Calculated formation energy and mean nearest-neighbour distance of crystals of four elements

The following data cover 20 crystals of four elements. Their formation energy and mean nearest-neighbour distance were calculated with r2SCAN, using the unnamed code. The mean atomic mass is not a calculated result but follows from the formula.

```
crystal       structure  formation energy (eV/atom)  mean nearest-neighbour distance (Å)  mean atomic mass (u)
CsRbPb2I6        Pmn2_1                      -1.337                                3.324                 139.4
SnPb3Te2Se2         R3m                      -0.522                                3.098                 144.2
NaLuRhSb          P-43m                      -0.514                                2.851                 105.7
Al5In2Sb6As          Cm                      -0.287                                2.640                  83.6
Cu2Au4Pd3Sn3       P3m1                       0.045                                2.586                 132.5
In4Ni6AgPd         Pmm2                      -0.017                                2.539                  85.5
Ta2Mo8Si3Ge3         C2                      -0.265                                2.533                  89.5
Zr2CdPbS6          Pmm2                      -1.152                                2.500                  69.4
Nb3V3CoRh            R3                      -0.161                                2.496                  74.2
Ga3InSbP3           R3m                      -0.343                                2.446                  67.3
AlGa4As3P2        I-4m2                      -0.512                                2.406                  59.3
Zr3CoNi4Si4          Pm                      -0.728                                2.391                  56.6
RuMoSiC            P3m1                       0.029                                2.235                  59.3
Zr2Nb2CN           P4mm                      -0.720                                2.218                  65.7
Y2Sc3AlN6          C2/m                      -1.849                                2.210                  35.3
ZrTiMo2N4          P4mm                      -1.037                                2.166                  48.4
Li6BrClO2        P4/mmm                      -1.938                                2.102                  18.9
HfTiPb2N4        Pmc2_1                      -0.803                                2.059                  87.1
ZnAlNO           Pca2_1                      -1.686                                1.868                  30.6
Ga3AsP2O12           C2                      -2.092                                1.623                  29.9
```

The values of mean nearest-neighbour distance span the interval between Ga3AsP2O12, with 1.623 Å, and CsRbPb2I6, with 3.324 Å. Crystals with a higher mean atomic mass tend to have a larger mean nearest-neighbour distance as well. Compare HfTiPb2N4 with AlGa4As3P2: the mean atomic mass is 87.1 u for HfTiPb2N4 and 59.3 u for AlGa4As3P2, so higher for HfTiPb2N4, whereas the mean nearest-neighbour distance of HfTiPb2N4, 2.059 Å, is smaller than that of AlGa4As3P2, 2.406 Å.